We now look at 13 crystals that contain nitrogen. Their formation energy, mean nearest-neighbour distance and minimum direct gap, as given below, come from MS2 calculations carried out in VASP. The mean atomic mass is simply worked out from the formula, so it is not a result of the calculations.

| crystal | structure | formation energy (eV/atom) | mean atomic mass (u) | mean nearest-neighbour distance (Å) | minimum direct gap (eV) |
|---|---|---|---|---|---|
| Si3N4 | I-43d | -1.0882 | 20.0 | 1.742 | 4.688 |
| GaAlN2 | R3m | -1.0581 | 31.2 | 1.896 | 2.925 |
| Y2ScAl2N5 | R3m | -1.3626 | 34.7 | 2.021 | 2.702 |
| ScAl2Ga2N5 | R3m | -1.1103 | 30.8 | 1.927 | 2.671 |
| GaBPN | Pmn2_1 | -0.4809 | 31.4 | 1.767 | 2.014 |
| Y2AlInN4 | I-4m2 | -1.0473 | 47.0 | 2.160 | 1.971 |
| YSc3AlN5 | Cm | -1.7520 | 32.1 | 2.175 | 1.553 |
| Al3InP3N | Pmm2 | -0.5834 | 37.8 | 2.242 | 1.267 |
| ScInN2 | R3m | -0.8095 | 46.9 | 2.122 | 1.261 |
| ScAl2In2N5 | R3m | -0.8183 | 39.9 | 1.993 | 1.225 |
| Y2ScInN4 | I-4m2 | -1.3544 | 49.2 | 2.323 | 1.105 |
| Mg2CdN2 | P-3m1 | -0.2947 | 37.8 | 2.175 | 0.978 |
| YN | rock salt | -1.8607 | 51.5 | 2.442 | 0.803 |

The largest minimum direct gap in the table belongs to Si3N4 (4.688 eV). The smallest minimum direct gap belongs to YN (0.803 eV). There is a general tendency for the mean atomic mass to be lower in crystals whose minimum direct gap is larger.

An exception appears with Y2AlInN4 and Mg2CdN2. The mean atomic mass of Y2AlInN4 is higher (47.0 u, against 37.8 u for Mg2CdN2), even though Y2AlInN4 has the larger minimum direct gap (1.971 eV, against 0.978 eV). Likewise, Y2ScAl2N5 and GaBPN do not follow the tendency. With 2.702 eV, the minimum direct gap of Y2ScAl2N5 is larger than the 2.014 eV of GaBPN, but its mean atomic mass of 34.7 u is higher than the 31.4 u found for GaBPN.